This brief covers 14 films that contain arsenic. Their surface energy, ionisation energy, electron affinity and band gap were calculated with PBE, run in GPAW.

| crystal | crystal structure | film | surface energy (J/m²) | ionisation energy (eV) | electron affinity (eV) | band gap (eV) |
|---|---|---|---|---|---|---|
| As2Te2S(010) | C2/m | 7.7 Å | 0.133 | 5.12 | 4.33 | 0.79 |
| AlBAs2(11-20) | R3m | 7.4 Å | 0.527 | 5.11 | 4.39 | 0.72 |
| LiBeAs(100) | P4/nmm | 9.4 Å | 0.589 | 4.22 | 3.14 | 1.07 |
| Ga2InSb2As(11-20) | P3m1 | 4.4 Å | 0.297 | 5.01 | 3.82 | 1.19 |
| Al4GaAs2P3(100) | Imm2 | 5.9 Å | 0.867 | 5.33 | 4.94 | 0.39 |
| Al2B3As5(100) | C2 | 16.5 Å | 1.292 | 4.63 | 3.68 | 0.95 |
| Ga5InAs6(010) | Cm | 18.6 Å | 0.552 | 4.89 | 4.33 | 0.57 |
| Ga2SbAs(11-20) | P3m1 | 6.3 Å | 0.414 | 5.01 | 4.47 | 0.54 |
| Al4SbAsP2(010) | Cm | 10.1 Å | 0.648 | 5.23 | 4.52 | 0.70 |
| Co2SbAsS2(001) | P2_1 | 17.2 Å | 0.858 | 4.81 | 4.51 | 0.30 |
| K2Sn2SbAs(11-20) | P3m1 | 4.3 Å | 0.292 | 3.14 | 2.46 | 0.68 |
| AlIn2As3(010) | Cc | 12.8 Å | 0.565 | 5.02 | 4.17 | 0.85 |
| GaIn4As5(100) | Imm2 | 8.6 Å | 0.459 | 4.92 | 4.08 | 0.85 |
| GaIn2As2P(100) | Imm2 | 6.3 Å | 0.570 | 4.92 | 4.37 | 0.56 |

On the whole, the electron affinity falls as the band gap rises. Compare AlIn2As3(010) with K2Sn2SbAs(11-20): the band gap is 0.85 eV against 0.68 eV, so larger for AlIn2As3(010), while the electron affinity of AlIn2As3(010) is larger, 4.17 eV against 2.46 eV. The 3 crystals that contain phosphorus have a mean band gap of 0.55 eV, against 0.77 eV for the others.